**Table of density of states near the Fermi level and mean nearest-neighbour distance for crystals of three elements**

Each of the 9 crystals of three elements in the table was calculated with PBE in Quantum ESPRESSO 7.5, and the columns give the density of states near the Fermi level and mean nearest-neighbour distance that came out.

```
crystal,structure,DOS within 0.2 eV of the Fermi level (states/eV per atom),mean nearest-neighbour distance (Å)
Ga2PN,R3m,0.079,2.0910
CaSbO3,cubic perovskite,0.141,2.2669
CaRu2P2,I4/mmm,0.284,2.5026
NiIrSi2,Pmm2,0.296,2.3748
Sr2CrO4,I4/mmm,0.395,2.1025
MnCuTe2,P-3m1,0.446,2.8113
Pd2PbAs2,P4/nmm,0.456,2.6971
Hf2AgSb3,P-4m2,0.483,2.9322
Ta4PBr,P4mm,0.640,2.7322
```

There is a tendency in the table: a larger mean nearest-neighbour distance mostly comes with a higher density of states near the Fermi level. The tendency does not hold for CaRu2P2 and Sr2CrO4. The mean nearest-neighbour distance of CaRu2P2 is larger, 2.5026 Å compared with 2.1025 Å, but its density of states near the Fermi level, 0.284 states/eV per atom, is lower than that of Sr2CrO4, 0.395 states/eV per atom. The highest density of states near the Fermi level belongs to Ta4PBr (0.640 states/eV per atom), the lowest density of states near the Fermi level to Ga2PN (0.079 states/eV per atom). Ga2PN and Sr2CrO4 have almost the same mean nearest-neighbour distance, 2.0910 Å and 2.1025 Å, but their density of states near the Fermi level differs clearly, 0.079 states/eV per atom against 0.395 states/eV per atom.